For 14 point defects in crystals that contain sulfur, the gap between filled and empty levels and outward shift of the neighbours given below were calculated with r2SCAN+D4 in the unnamed plane-wave code.

| crystal | crystal structure | defect | gap between filled and empty levels (eV) | mean outward shift of neighbours (Å) |
|---|---|---|---|---|
| CdSbS2Br | C2/m | Br vacancy, cell of 29 atoms | 0.00 | 0.29 |
| KBiS2 | R-3m | Bi vacancy, cell of 27 atoms | 0.00 | 0.17 |
| BiSb3Te4S2 | R3m | Bi-on-Te antisite (site 3 of 4), cell of 30 atoms | 0.00 | −0.04 |
| Zn3HgS4 | P-4m2 | Zn vacancy (site 1 of 2), +1.2% biaxial strain in the (001) plane, cell of 31 atoms | 0.00 | −0.07 |
| Ga3In2P3S3 | Pmm2 | P vacancy (next to 4 Ga), cell of 32 atoms | 0.00 | −0.23 |
| Cu2AgAsS4 | I-42m | S-on-As antisite, cell of 40 atoms | 0.06 | 0.04 |
| Zn3Hg2SeS4 | R3m | Se-on-S antisite (next to 1 Hg and 3 Zn), cell of 30 atoms | 0.72 | 0.09 |
| Ga3InS4 | P3m1 | S vacancy (site 4 of 4), cell of 31 atoms | 1.03 | −0.22 |
| Zn7Te4S3 | Imm2 | S vacancy (site 2 of 2), cell of 27 atoms | 1.18 | −0.04 |
| Cd2SeS | I-42d | Se-on-S antisite, cell of 40 atoms | 1.28 | 0.09 |
| ZnCd5Se3S3 | P3m1 | Se vacancy (site 2 of 3), cell of 47 atoms | 1.29 | −0.49 |
| Zn2Cd2SeS3 | P3m1 | Cd-on-Zn antisite (site 3 of 4), cell of 48 atoms | 1.37 | 0.16 |
| MgCd5S6 | P3m1 | Cd-on-Mg antisite, cell of 48 atoms | 1.83 | 0.08 |
| Al2S3 | R-3c | S vacancy, cell of 39 atoms | 2.36 | −0.19 |

- Among these crystals, the outward shift of the neighbours is largest for the Br vacancy in CdSbS2Br (0.29 Å) and smallest for the Se vacancy in ZnCd5Se3S3 (−0.49 Å).
- Between the gap between filled and empty levels and the outward shift of the neighbours of these crystals there is no clear connection.
- The gap between filled and empty levels is 1.28 eV for the Se-on-S antisite in Cd2SeS and 1.29 eV for the Se vacancy in ZnCd5Se3S3, nearly equal, whereas the outward shift of the neighbours is clearly different at 0.09 Å and −0.49 Å respectively.